We calculated the minimum direct gaps for 11 crystals that contain silicon with HSE06 in VASP. The results are given in the table. All crystal structures had been relaxed beforehand with PBEsol. We obtained the mean atomic mass from the formula of each crystal, not from the calculations.

| crystal | structure | minimum direct gap (eV) | mean atomic mass (u) |
|---|---|---|---|
| Si3GeSn2N8 | Pm | 3.37 | 36.17 |
| Si7Ge9 | Pm | 0.93 | 53.14 |
| ZnSiO3 | Pnma | 5.80 | 28.29 |
| In2Si2O7 | C2/m | 4.77 | 36.16 |
| Ti2SiSnO8 | Pmmm | 2.90 | 30.88 |
| SiSe2 | P3_221 | 2.51 | 62.01 |
| Si3N4 | P31c | 6.19 | 20.04 |
| Si7Ge | R3m | 2.04 | 33.65 |
| SiO2 | P3_221 | 7.97 | 20.03 |
| SiO2 | rutile | 7.61 | 20.03 |
| NaSi2N3 | Cmc2_1 | 5.81 | 20.20 |

At one end of the range stood SiO2 (P3_221), with a minimum direct gap of 7.97 eV, the largest minimum direct gap in the table. At the other end stood Si7Ge9, with 0.93 eV. On the whole, the minimum direct gap was smaller where the mean atomic mass was higher. For Si3GeSn2N8 compared with Si7Ge, the tendency was reversed. The mean atomic mass was 36.17 u against 33.65 u, while the minimum direct gap was 3.37 eV against 2.04 eV, so Si3GeSn2N8 had the higher mean atomic mass and still the larger minimum direct gap. Averaged over the 3 crystals that contain germanium, the minimum direct gap was 2.11 eV. The remaining crystals averaged 5.45 eV.